Computed minimum direct gaps for a set of crystals of three elements

Calculations with PBE in GPAW 26.7.0 supply the minimum direct gaps of the 20 crystals of three elements shown below. It should be understood that the mean atomic mass follows from the formula and is not a calculated result.

```
crystal,minimum direct gap (eV),mean atomic mass (u)
RbAuSe (Cmcm),1.895,120.47
AgBiO2 (R-3m),2.023,87.21
Al3InSb4 (Pm),0.669,85.35
Ag2BrCl (P3m1),1.137,82.77
Hf3N2O3 (Cmcm),3.416,76.44
K2SnBr6 (Fm-3m),1.219,75.15
Cs2SnCl6 (Fm-3m),2.671,66.36
Ga3As2P (P6_3mc),0.487,65.00
BaWO4 (I4_1/a),4.626,64.19
RbReO4 (I4_1/a),4.322,55.95
Ca2AsF (R-3m),0.829,43.52
CdSnF6 (R-3),3.865,43.14
B2TeS2 (I4_1md),1.803,42.67
BaTi2O5 (C2/m),2.431,39.13
SnSiO4 (Imm2),2.659,35.13
GeSiC2 (I-42d),1.535,31.18
HfSi5N8 (R-3m),1.865,30.78
Na2ZnO2 (Ibam),1.423,28.67
NaCoO2 (P-3m1),1.002,28.48
FeHO2 (Pnma),0.478,22.21
```

At the upper end of the range in minimum direct gap stands BaWO4, with 4.626 eV. At the lower end stands FeHO2, with 0.478 eV. No clear relation between the minimum direct gap and the mean atomic mass can be discerned in this table. RbAuSe and HfSi5N8 have nearly the same minimum direct gap (1.895 eV and 1.865 eV) but clearly different values of mean atomic mass (120.47 u and 30.78 u).